Calculation of net spin moment per atom and density of states near the Fermi level for crystals that contain aluminium

This table contains 9 crystals that contain aluminium. Their net spin moment per atom and density of states near the Fermi level were computed in SIESTA 5.4.2 with vdW-DF-C09. Before the values were calculated, the structures were relaxed with PBEsol.

| crystal | net moment per atom (μB) | DOS within 0.2 eV of the Fermi level (states/eV per atom) |
|---|---|---|
| Al2CoIr (P4/mmm) | 0.042 | 0.33 |
| Al2CoPt (P4/mmm) | 0.173 | 0.41 |
| AlRuBi2O6 (R-3) | 0.099 | 0.44 |
| Al2CoAg (P4/mmm) | 0.086 | 0.45 |
| Mn4Al5Co (P4/mmm) | 0.880 | 0.48 |
| Mn4Al5Ni (P4/mmm) | 0.864 | 0.51 |
| AlCoCu2 (P4mm) | 0.041 | 0.53 |
| Al6WMo (C2/m) | 0.015 | 0.65 |
| AlRu3 (Fm-3m) | 0.300 | 0.99 |

Of all entries, Mn4Al5Co has the largest net spin moment per atom, at 0.880 μB, while Al6WMo has the smallest, at 0.015 μB. No consistent trend of the density of states near the Fermi level with the net spin moment per atom could be identified in the table.